## Films that contain lead: surface energy, electron affinity and minimum direct gap

For 13 films that contain lead, the surface energy, electron affinity and minimum direct gap were calculated with PBE using VASP, and the results are collected in the table below.

\begin{tabular}{lrrrrr}
\hline
crystal & crystal structure & film & surface energy (J/m²) & electron affinity (eV) & minimum direct gap (eV) \\
\hline
Pb2TeS(110) & P4/mmm & 6.3 Å & 0.1 & 3.5 & 1.0 \\
LiPbIO(010) & C2/m & 4.1 Å & 0.2 & 2.2 & 3.1 \\
YTaPb2O6(010) & Amm2 & 12.4 Å & 0.5 & 3.2 & 2.9 \\
Pb5Se3S2(110) & C2/m & 8.2 Å & 0.3 & 3.6 & 1.1 \\
PbSnS2(110) & Pmc2\_1 & 11.9 Å & 0.2 & 3.6 & 0.8 \\
Ca2PbO4(010) & Pbam & 19.8 Å & 1.0 & 3.6 & 1.7 \\
YPbPSe(110) & P4/mmm & 5.9 Å & 0.3 & 3.0 & 0.8 \\
Sn2Pb3S5(010) & C2/m & 8.4 Å & 0.2 & 3.4 & 1.2 \\
Pb3Te2Se(10-10) & P-3m1 & 11.8 Å & 0.3 & 4.1 & 0.6 \\
Ba2PbO4(001) & I4/mmm & 13.4 Å & 0.5 & 2.6 & 1.5 \\
PbF2(001) & Pnma & 3.9 Å & 0.2 & 2.4 & 4.5 \\
SnPb4Se5(100) & I4/mmm & 4.4 Å & 0.2 & 3.3 & 1.4 \\
BaPbSeS(11-20) & R3m & 9.0 Å & 0.4 & 2.2 & 2.1 \\
\hline
\end{tabular}

The minimum direct gap and the electron affinity tend to move in opposite directions: crystals with a larger minimum direct gap mostly show a smaller electron affinity. Ca2PbO4(010) departs from this tendency: its minimum direct gap is larger than that of YPbPSe(110) (1.7 eV against 0.8 eV), yet its electron affinity is larger (3.6 eV against 3.0 eV).